Calculations with PET-MAD-S 1.6 in UPET 0.3.1 provide the distance to the site's neighbours and substitution energy of the 15 point defects in crystals that contain molybdenum gathered in the table below.

```json
[
  {"crystal": "WMoO6", "crystal structure": "P4mm", "defect": "Nb-doped, cell of 32 atoms", "mean distance to neighbours (Å)": 1.920, "substitution energy (eV)": -1.22},
  {"crystal": "VMo3N4", "crystal structure": "P-3m1", "defect": "Ti-doped, cell of 32 atoms", "mean distance to neighbours (Å)": 2.141, "substitution energy (eV)": -1.17},
  {"crystal": "WMo2", "crystal structure": "I4/mmm", "defect": "Ti-doped, cell of 27 atoms", "mean distance to neighbours (Å)": 2.757, "substitution energy (eV)": -0.69},
  {"crystal": "NaMo3Se3", "crystal structure": "P6_3/m", "defect": "K-doped, cell of 28 atoms", "mean distance to neighbours (Å)": 3.469, "substitution energy (eV)": -0.48},
  {"crystal": "W4Mo", "crystal structure": "R-3m", "defect": "Nb-doped, cell of 35 atoms", "mean distance to neighbours (Å)": 2.763, "substitution energy (eV)": -0.15},
  {"crystal": "TaMoN", "crystal structure": "P4/nmm", "defect": "Nb-doped, cell of 24 atoms", "mean distance to neighbours (Å)": 2.239, "substitution energy (eV)": -0.11},
  {"crystal": "MoSiGe", "crystal structure": "I4mm", "defect": "Nb-doped, cell of 27 atoms", "mean distance to neighbours (Å)": 2.679, "substitution energy (eV)": -0.08},
  {"crystal": "W2MoSi6", "crystal structure": "C222", "defect": "Ta-doped, cell of 36 atoms", "mean distance to neighbours (Å)": 2.627, "substitution energy (eV)": 0.10},
  {"crystal": "ZrMo2", "crystal structure": "cubic Laves", "defect": "Ti-doped, cell of 24 atoms", "mean distance to neighbours (Å)": 3.151, "substitution energy (eV)": 0.32},
  {"crystal": "Mo3Si", "crystal structure": "Fm-3m", "defect": "Ga-doped, cell of 32 atoms", "mean distance to neighbours (Å)": 2.692, "substitution energy (eV)": 0.36},
  {"crystal": "AlMoB", "crystal structure": "Cmcm", "defect": "Zn-doped, cell of 30 atoms", "mean distance to neighbours (Å)": 2.321, "substitution energy (eV)": 0.41},
  {"crystal": "HfMoN2", "crystal structure": "P-6m2", "defect": "Nb-doped, cell of 36 atoms", "mean distance to neighbours (Å)": 2.265, "substitution energy (eV)": 0.45},
  {"crystal": "NbMo3As4", "crystal structure": "Pm", "defect": "Ge-doped, −1% biaxial strain in the (001) plane, cell of 32 atoms", "mean distance to neighbours (Å)": 2.689, "substitution energy (eV)": 0.54},
  {"crystal": "MoSi2C3", "crystal structure": "P3m1", "defect": "B-doped, cell of 48 atoms", "mean distance to neighbours (Å)": 2.061, "substitution energy (eV)": 0.60},
  {"crystal": "Al6CuIrMo", "crystal structure": "I4mm", "defect": "Li-doped, cell of 36 atoms", "mean distance to neighbours (Å)": 2.594, "substitution energy (eV)": 1.13}
]
```

- Of the crystals listed, Li-doped Al6CuIrMo has the highest substitution energy, 1.13 eV, and Nb-doped WMoO6 the lowest, at -1.22 eV.
- In this table the distance to the site's neighbours does not follow the substitution energy in any evident manner.
- Grouping the crystals shows a mean substitution energy of -0.49 eV for the 4 that contain tungsten, set against 0.18 eV for all the others.

Only neutral defects are treated, and each energy is for atoms exchanged with the pure elements.